Calculations with HSEsol in VASP were carried out for 9 crystals of three elements, and the resulting band gaps are tabulated below. The crystal structures had been relaxed with PBEsol before these calculations were made. The column of mean atomic masses was derived from the formulas, not from the calculations.

| crystal | structure | mean atomic mass (u) | band gap (eV) |
|---|---|---|---|
| Si5SnN8 | F-43m | 27 | 4.6 |
| NaYbSe2 | R-3m | 88 | 2.6 |
| Ca2SbI | R-3m | 82 | 1.7 |
| NbCoSi | half-Heusler | 60 | 1.6 |
| Cd2TeSe | P-4m2 | 108 | 1.2 |
| GePb2Se3 | P-3m1 | 121 | 0.4 |
| Ca3SnO | Pm-3m | 51 | 0.4 |
| In3Sb2As | I-4m2 | 110 | 0.2 |
| HgPbTe2 | R-3m | 166 | 0.0 |

If the crystals are compared pairwise, the one with the larger band gap mostly has the lower mean atomic mass. An exception to this is found in NaYbSe2 and Ca3SnO. The band gap of NaYbSe2 is larger (2.6 eV against 0.4 eV), yet its mean atomic mass is higher, at 88 u compared with 51 u. Of the crystals listed, Si5SnN8 has the largest band gap (4.6 eV), while HgPbTe2 has the smallest band gap (0.0 eV).